In this table you will find 7 magnesium interstitials. I computed their maximum gap near the Fermi level and maximum shift of a host atom with r2SCAN, running VASP.

| crystal | crystal structure | defect | max. gap near the Fermi level (eV) | max. shift of a host atom (Å) |
|---|---|---|---|---|
| MgTiO3 | C2/m | Mg interstitial, cell of 31 atoms | 4.111 | 0.75 |
| Mg4TeSe3 | P-43m | Mg interstitial, cell of 33 atoms | 1.725 | 0.82 |
| MgZnO2 | Pmc2_1 | Mg interstitial, cell of 33 atoms | 1.905 | 1.14 |
| MgSe2O5 | Pbcn | Mg interstitial, cell of 33 atoms | 3.020 | 1.30 |
| Mg2Cd3Te5 | R3m | Mg interstitial, cell of 31 atoms | 0.711 | 2.12 |
| MgZn2Se3 | P3m1 | Mg interstitial, cell of 25 atoms | 0.878 | 2.59 |
| MgZnCd4Se6 | Cm | Mg interstitial, cell of 37 atoms | 0.867 | 3.19 |

If I compare two crystals from the table, the one with the larger maximum shift of a host atom more often than not has the smaller maximum gap near the Fermi level. I would point to the Mg interstitial in MgSe2O5 and the Mg interstitial in Mg4TeSe3 as a case that goes against this. Although the Mg interstitial in MgSe2O5 has the larger maximum shift of a host atom (1.30 Å, compared with 0.82 Å), its maximum gap near the Fermi level (3.020 eV) is larger than that of the Mg interstitial in Mg4TeSe3 (1.725 eV).